**Calculated volume per atom and density for crystals of space group I4/mmm that contain platinum**

The table lists the volume per atom and density of 10 crystals of space group I4/mmm that contain platinum. All values were calculated with PBEsol in VASP.

| crystal | volume per atom (Å³) | density (g/cm³) |
|---|---|---|
| Au3Pt | 16.452 | 19.8 |
| AgPt3 | 15.290 | 18.8 |
| Fe3Pt2 | 13.092 | 14.1 |
| Cu2Ag3Pt2 | 14.587 | 13.7 |
| Ag3Pt | 16.111 | 13.4 |
| Cu3Pt | 12.371 | 12.9 |
| Co2NiPt | 11.688 | 13.2 |
| FeCoNi4Pt6 | 12.940 | 16.3 |
| Ba3PtO4 | 17.642 | 7.9 |
| FePt2 | 13.950 | 17.7 |

- In this table, the volume per atom says little about the density.
- To get the density, divide the mean atomic mass (in u) by the volume per atom (in Å³). The factor 1.6605 converts the result to g/cm³.
- In the series Cu3Pt 12.9 g/cm³, Ag3Pt 13.4 g/cm³, Au3Pt 19.8 g/cm³, one element moves down its group. The density rises at each step.